### How crystals of space group P3m1 that contain silver differ in volume per atom and density

None of the values below were measured. The volume per atom and density of these 11 crystals of space group P3m1 that contain silver were calculated with PET-OMAD-S in UPET 0.3.1. Unlike the other columns, the mean atomic mass needs no calculation, since the formula alone fixes it.

| crystal | volume per atom (Å³) | mean atomic mass (u) | density (g/cm³) |
|---|---|---|---|
| Al6CoCu2Ag | 14.830 | 45.6 | 5.1 |
| Al3NiAg | 15.386 | 49.5 | 5.3 |
| AlAg | 16.287 | 67.4 | 6.9 |
| CuAg | 14.194 | 85.7 | 10.0 |
| Cu2AgSn | 16.308 | 88.4 | 9.0 |
| InAgSe2 | 27.575 | 95.2 | 5.7 |
| AlAgTe2 | 26.232 | 97.5 | 6.2 |
| InAg | 20.403 | 111.3 | 9.1 |
| AgSn | 21.383 | 113.3 | 8.8 |
| CuAgAuSn | 19.062 | 121.8 | 10.6 |
| InAg2Au | 18.145 | 131.9 | 12.1 |

As a rule, mean atomic mass and density rise together in this table. Not every pair fits. With a mean atomic mass of 97.5 u, AlAgTe2 is ahead of CuAg at 85.7 u, but its density of 6.2 g/cm³ is lower than the 10.0 g/cm³ of CuAg.

Heavier atoms would normally mean higher density, but AlAgTe2 is less dense than CuAg because its atoms take up more room, 26.232 Å³ each against 14.194 Å³. Also at odds with the tendency are InAgSe2 and AlAg. Of the two, InAgSe2 has the higher mean atomic mass, at 95.2 u against 67.4 u for AlAg, and yet its density of 5.7 g/cm³ is lower than the 6.9 g/cm³ of AlAg. Although the atoms of InAgSe2 are heavier, it is the less dense of the two, because they take up more room: 27.575 Å³ per atom against 16.287 Å³ for AlAg. Looking at density alone, InAg2Au leads with 12.1 g/cm³, and Al6CoCu2Ag trails with 5.1 g/cm³.